Below are 9 films with (110) faces. Their mean nearest-neighbour distance, electron affinity and minimum direct gap come from PBEsol calculations carried out in the unnamed plane-wave code.

| crystal | crystal structure | film | mean nearest-neighbour distance (Å) | electron affinity (eV) | minimum direct gap (eV) |
|---|---|---|---|---|---|
| ThCl4(110) | I4_1/amd | 14.9 Å | 2.68 | 4.47 | 3.718 |
| CdGeAs2(110) | – | 8 Å, As at the surface | 2.46 | 4.42 | 0.802 |
| BeTe(110) | zinc blende | 5.9 Å | 2.38 | 4.39 | 1.743 |
| NbBiO4(110) | Cmc2_1 | 7.6 Å | 1.97 | 4.30 | 2.688 |
| SrCaTe2(110) | P4/mmm | 16.2 Å | 3.18 | 2.93 | 1.591 |
| BaSrBiCl(110) | P4/mmm | 6.6 Å | 3.21 | 2.72 | 0.626 |
| MgO(110) | – | 12 Å, Mg at the surface | 2.05 | 2.52 | 2.151 |
| YTaO4(110) | C2/c | 9.5 Å | 1.96 | 1.52 | 3.871 |
| CsCl(110) | CsCl type | 14.4 Å | 3.48 | 0.95 | 4.510 |

The largest mean nearest-neighbour distance belongs to CsCl(110), at 3.48 Å. The smallest belongs to YTaO4(110), at 1.96 Å. No clear link between mean nearest-neighbour distance and minimum direct gap can be seen in these values.